Using CP2K with PBEsol, the lattice parameter c and volume per atom were calculated for 6 crystals of space group P-6m2 that contain gold, and the results are collected in the table below.

\begin{tabular}{lrr}
\hline
crystal & c (Å) & volume per atom (Å³) \\
\hline
RbIn6Au4 & 4.4346 & 23.136 \\
AgAu2Sn & 5.3766 & 21.634 \\
Au2PdSn & 5.4212 & 20.694 \\
In2Cu2AgAu & 5.5409 & 17.108 \\
InAu2Sn & 5.5638 & 22.498 \\
In2AgAuSn2 & 6.5861 & 23.351 \\
\hline
\end{tabular}

The volume per atom and the lattice parameter c do not seem to be related in any clear way for these crystals. The volume per atom ranges from 17.108 Å³ for In2Cu2AgAu up to 23.351 Å³ for In2AgAuSn2.